The table below collects the distance to the site's neighbours and substitution energy of 10 mercury-doped crystals, all of which were calculated at the PET-OMat-S level with UPET.

```
crystal	crystal structure	defect	mean distance to neighbours (Å)	substitution energy (eV)
Al2TeSe	–	Hg-doped, sheet, cell of 36 atoms	2.8330	0.728
Cu3PSe4	Pmn2_1	Hg-doped, cell of 32 atoms	2.7082	0.554
Ga3InSe4	–	Hg-doped, sheet, cell of 32 atoms	2.6981	0.947
AlFe3	Fm-3m	Hg-doped, cell of 32 atoms	2.5903	2.502
InBP2	R3m	Hg-doped, cell of 28 atoms	2.5104	0.512
AlGaO3	R3c	Hg-doped, cell of 40 atoms	2.3455	5.718
CsCdF3	cubic perovskite	Hg-doped, cell of 40 atoms	2.3340	2.354
GaInN2	P3m1	Hg-doped, cell of 36 atoms	2.2634	3.008
SiB3	Imma	Hg-doped, cell of 64 atoms	2.2620	5.727
Al5Ga2InN8	P-42m	Hg-doped, cell of 32 atoms	2.2237	6.744
```

On the whole, the substitution energy and the distance to the site's neighbours move in opposite directions: where the substitution energy is higher, the distance to the site's neighbours is usually smaller. One departure from the trend concerns Hg-doped Al2TeSe and Hg-doped InBP2. Although the substitution energy of Hg-doped Al2TeSe is higher, at 0.728 eV compared with 0.512 eV, its distance to the site's neighbours is larger, 2.8330 Å against 2.5104 Å.

Of the crystals in the table, Hg-doped Al5Ga2InN8 has the highest substitution energy, at 6.744 eV, while Hg-doped InBP2 has the lowest, at 0.512 eV. Those 3 crystals in the table that contain selenium show a mean substitution energy of 0.743 eV, the rest one of 3.795 eV. The energies of the defects, all of which are neutral, are given for the exchange of atoms with the pure elements.